The table lists the electron affinity and ionisation energy of 6 films with (110) faces, calculated with PBEsol+D3 in SIESTA 5.4.2. The crystal structures were relaxed beforehand with PBE.

| crystal | crystal structure | film | electron affinity (eV) | ionisation energy (eV) |
|---|---|---|---|---|
| AlSb(110) | zinc blende | 8.8 Å | 3.992 | 4.75 |
| InP(110) | zinc blende | 8.4 Å | 3.886 | 5.20 |
| AlAs(110) | zinc blende | 4.1 Å | 3.630 | 5.60 |
| Ga2InP3(110) | Cmc2_1 | 3.9 Å | 3.476 | 5.61 |
| SiC(110) | zinc blende | 15.5 Å, H-capped | 3.459 | 5.02 |
| AlN(110) | zinc blende | 9.3 Å | 3.132 | 5.72 |

Crystals with a higher ionisation energy tend to have a smaller electron affinity. AlAs(110) departs from this trend: its ionisation energy of 5.60 eV exceeds the 5.02 eV of SiC(110), yet its electron affinity of 3.630 eV is larger than the 3.459 eV of SiC(110). Among these crystals, the ionisation energy of AlN(110) is highest, at 5.72 eV. That of AlSb(110) is lowest, at 4.75 eV.